The table below lists the minimum direct gap and effective electron mass of 12 crystals that contain zirconium, calculated at the WC level with SIESTA. The crystal structures were relaxed beforehand with PBE.

\begin{tabular}{lrr}
\hline
crystal & minimum direct gap (eV) & electron mass (mₑ) \\
\hline
ZrGeO4 (P-4m2) & 0.8 & 0.24 \\
ZrSnPb2O6 (P4/mmm) & 2.2 & 0.31 \\
ZrHfSn2O8 (C2/m) & 1.8 & 0.32 \\
Ba2ZrSnO6 (P4/mmm) & 2.9 & 0.38 \\
Ca2ZrSnO6 (Pmm2) & 2.7 & 0.40 \\
Ba2SrZr3O9 (P-3m1) & 3.3 & 0.49 \\
BaCaZr2O6 (P4/mmm) & 3.1 & 0.49 \\
CaZrO3 (cubic perovskite) & 3.5 & 0.50 \\
Zr3HfO8 (Amm2) & 4.1 & 0.82 \\
ZrHfO4 (P-4m2) & 4.2 & 0.85 \\
ZrSiGeO6 (P2) & 4.5 & 0.99 \\
Zr2HfSiO8 (I-4) & 4.0 & 2.71 \\
\hline
\end{tabular}

At the top of the range for effective electron mass is Zr2HfSiO8, with 2.71 mₑ. At the bottom is ZrGeO4, with 0.24 mₑ. There is a general tendency for the effective electron mass to be larger where the minimum direct gap is larger. Compare ZrHfO4 with Zr2HfSiO8: minimum direct gap 4.2 eV against 4.0 eV, effective electron mass 0.85 mₑ against 2.71 mₑ. Here the larger minimum direct gap comes with a smaller effective electron mass, contrary to the tendency. The 4 crystals that contain hafnium have a mean effective electron mass of 1.18 mₑ, against 0.47 mₑ for the remainder.